The following table summarises the formation energy, degree of spin polarisation near the Fermi level and density of 12 crystals of space group Fm-3m, each calculated with PBE as implemented in VASP.

```
crystal    formation energy (eV/atom)  degree of spin polarisation (%)  density (g/cm³)
Ni3Pt                            0.04                             48.3             12.5
NbFe3                           -0.07                              9.2              8.4
Ti3Ta                            0.10                             11.3              7.7
Sr2MgIrO6                       -2.07                              2.7              6.4
Sr2ZrFeO6                       -2.62                            100.0              5.5
Cs2VTlF6                        -2.68                            100.0              5.1
Sc2AlFeO6                       -2.34                             97.1              4.6
Ca2ZrFeO6                       -2.56                            100.0              4.5
KCa2OsO6                        -1.57                             32.9              4.4
K2InCoF6                        -2.26                             92.6              3.8
K2MnAgF6                        -2.35                            100.0              3.6
Mg7Mn                            0.12                             38.1              2.2
```

Looking down the table, one sees that the degree of spin polarisation near the Fermi level mostly runs opposite to the formation energy: crystals with a higher formation energy usually have a lower degree of spin polarisation near the Fermi level. A comparison of Mg7Mn with Sr2MgIrO6 runs against this tendency: Mg7Mn has a higher formation energy (0.12 eV/atom against -2.07 eV/atom), and yet its degree of spin polarisation near the Fermi level, 38.1 %, is higher than the 2.7 % of Sr2MgIrO6. The comparison of Ni3Pt with KCa2OsO6 gives a further counterexample. The formation energy is higher for Ni3Pt (0.04 eV/atom) than for KCa2OsO6 (-1.57 eV/atom), while the degree of spin polarisation near the Fermi level is higher for Ni3Pt (48.3 %) than for KCa2OsO6 (32.9 %). For the 3 crystals that contain fluorine, the mean degree of spin polarisation near the Fermi level comes to 97.5 %. The other crystals give a mean of 48.8 %.

These calculations say nothing about whether each crystal can be made. Some of them exist only on paper so far.